Table of band gap, volume per atom and formation energy for crystals of space group Cm that contain selenium

Calculations with rVV10 in the unnamed plane-wave code gave the band gap, volume per atom and formation energy of 11 crystals of space group Cm that contain selenium shown in the table.

```
crystal,band gap (eV),volume per atom (Å³),formation energy (eV/atom)
Li3AlGa2Se3S3,0.6,18.325,-0.948
Ga4TeSe2S,0.4,26.304,-0.523
TaMo3Se8,0.0,21.551,-0.626
Ge2Pb2Te3Se3,0.0,29.621,-0.151
Nb3ReSe8,0.0,22.246,-0.698
Si2Pb2Te3Se3,0.0,29.282,-0.124
BiSbTeSe2,0.2,31.019,-0.278
TaNbPdSe6,0.0,23.013,-0.636
AlGa2In3Se3S3,0.4,26.378,-0.600
ZrTi3Se4S4,0.0,22.250,-1.308
Sn2Pb2Te3Se3,0.0,31.450,-0.258
```

Crystals with a higher formation energy tend to have a larger volume per atom. One exception: formation energy is −0.626 eV/atom for TaMo3Se8 and −1.308 eV/atom for ZrTi3Se4S4, while volume per atom is 21.551 Å³ for TaMo3Se8 and 22.250 Å³ for ZrTi3Se4S4, so the volume per atom of TaMo3Se8 is smaller despite its higher formation energy. The 5 crystals that contain tellurium have a mean volume per atom of 29.535 Å³. For the others, the mean is 22.294 Å³. Series with one element changing down a group: Si2Pb2Te3Se3 29.282 Å³, Ge2Pb2Te3Se3 29.621 Å³, Sn2Pb2Te3Se3 31.450 Å³. Volume per atom rises monotonically. Volume per atom: maximum 31.450 Å³ for Sn2Pb2Te3Se3, minimum 18.325 Å³ for Li3AlGa2Se3S3.